Below are 16 crystals of space group R-3 with their maximum instantaneous d-shell moment and band gap. The values come from PBEsol+DMFT calculations in w2dynamics. Structural relaxation had been carried out beforehand with r2SCAN. The DMFT results are for the paramagnetic state at 600 K. The mean atomic mass is fixed by the formula and is not an output of the calculations.

```
crystal,max. instantaneous moment of a d shell (μB),mean atomic mass (u),band gap (eV)
CuSnO3,0.97,46.05,3.1
Ni5AuSn6,0.98,100.22,0.0
SrTiO3,1.16,36.70,4.9
MgTiO3,1.17,24.03,4.8
TiZnO3,1.17,32.25,4.0
TiZnBr6,1.35,74.08,1.4
LiNbO3,1.37,29.57,5.0
MgTiSe3,1.44,61.82,0.5
NiMoO3,1.84,40.53,0.0
VNiO3,1.87,31.53,0.0
ZrPdF6,1.89,38.95,4.5
TiNiO3,1.89,30.91,3.2
ZrNiO3,1.91,39.58,4.2
MoBiF6,2.97,52.36,2.7
Mn3WO6,4.84,44.46,2.8
Mn3TeO6,4.87,38.84,2.8
```

At 4.87 μB, the maximum instantaneous d-shell moment of Mn3TeO6 is the largest in the table. That of CuSnO3, 0.97 μB, is the smallest. The band gap and the maximum instantaneous d-shell moment appear unrelated for these crystals.